Below are distance to the site's neighbours, gap between filled and empty levels and change in volume per atom of 8 point defects in crystals that contain sulfur. All values were calculated with AM05 in SIESTA.

```
crystal     crystal structure                                                             defect  mean distance to neighbours (Å)  gap between filled and empty levels (eV)  change in volume (%)
MgHgS2                    R3m                    25% N, +1.5% biaxial strain in the (0001) plane                             2.41                                       0.4                -7.294
HgS                    P6_3mc                                                           16.7% Ga                             2.47                                       0.0                -1.558
Cu2ZnSnS4                 I-4                                          Y-doped, cell of 32 atoms                             2.57                                       0.0                 0.797
CdS                     I-4m2  Hg-doped, +2% biaxial strain in the (001) plane, cell of 32 atoms                             2.58                                       1.0                 0.141
LuSF                     R-3m                                                           12.5% Zr                             2.60                                       0.0                -1.688
Na2AgBi3S6               C2/m                                         Sb-doped, cell of 24 atoms                             2.78                                       0.9                -0.708
Rb2GeS3                  C2/m                                                           5.56% Br                             2.89                                       0.3                 1.380
PbS                 rock salt                                                             25% Au                             2.95                                       0.0                -2.597
```

The gap between filled and empty levels does not follow the change in volume per atom in any clear way here.